The following table reports calculated band gaps for 12 crystals that contain tin, obtained with evGW0@r2SCAN in VASP. Structural relaxation had been carried out separately with HSE06 before the properties were computed. The mean atomic mass listed in the table is not a calculated quantity but follows directly from the chemical formula.

```
crystal              band gap (eV)  mean atomic mass (u)
ZnSnAs2 (I-42d)              0.658                 83.48
SiGeSn2O8 (I-4m2)            4.466                 38.84
CdCu2SnSe2S2 (Fmm2)          0.440                 72.53
Si2GeSn3N8 (Cm)              2.377                 42.64
BaCaSnO4 (Cmc2_1)            4.742                 51.44
SiSn (P6_3mc)                0.971                 73.40
Si3Sn3N8 (C2)                2.936                 39.46
Ge3Sn3N8 (Imm2)              1.766                 49.01
ZrSiGeSnO8 (I-4m2)           5.582                 36.55
Cu2ZnSnS4 (I-4)              1.017                 54.93
SrCaSn2O6 (P4/mmm)           3.975                 46.11
ZrSnO4 (I4_1md)              4.321                 45.66
```

In general, the band gap decreases as the mean atomic mass increases, so that a higher mean atomic mass mostly goes with a smaller band gap. Comparing BaCaSnO4 and Si2GeSn3N8 shows a deviation from this behaviour, since BaCaSnO4 combines a higher mean atomic mass (51.44 u against 42.64 u) with a band gap that is larger (4.742 eV against 2.377 eV). It should be kept in mind that such calculations do not establish whether every one of these crystals can be synthesised, and several exist only on paper.